Mean nearest-neighbour distance and formation energy calculated for crystals that contain aluminium

The following table reports calculated mean nearest-neighbour distance and formation energy for 10 crystals that contain aluminium, obtained with PET-OMat-S in UPET.

\begin{tabular}{lrrr}
\hline
crystal & structure & mean nearest-neighbour distance (Å) & formation energy (eV/atom) \\
\hline
AlIn2P3 & Cc & 2.44 & -0.3591 \\
ScAl & Fd-3m & 2.94 & -0.0617 \\
AlGaInSb3 & Cc & 2.72 & -0.1253 \\
Ba2VAlSe6 & P4/mmm & 2.71 & -1.0712 \\
Al3Ru2 & I4/mmm & 2.56 & -0.6816 \\
Sc4Al2InN7 & R3m & 2.19 & -1.3671 \\
Sc2AlGaN4 & Imm2 & 2.09 & -1.2089 \\
AlAg & P4/nmm & 2.73 & -0.0633 \\
Al4AuPd & Cccm & 2.66 & -0.3919 \\
KYAl2Au2 & Cm & 2.77 & -0.3569 \\
\hline
\end{tabular}

With a mean nearest-neighbour distance of 2.94 Å, ScAl stands at the upper end of the range, while Sc2AlGaN4, at 2.09 Å, marks the lower end. A larger mean nearest-neighbour distance is, for most of the crystals, accompanied by a higher formation energy.

Comparing Ba2VAlSe6 and AlIn2P3 shows a deviation from this behaviour, since Ba2VAlSe6 combines a larger mean nearest-neighbour distance (2.71 Å against 2.44 Å) with a formation energy that is lower (−1.0712 eV/atom against −0.3591 eV/atom). The mean nearest-neighbour distance of Ba2VAlSe6 (2.71 Å) is close to that of AlAg (2.73 Å), while the formation energy of Ba2VAlSe6 (−1.0712 eV/atom) departs clearly from that of AlAg (−0.0633 eV/atom).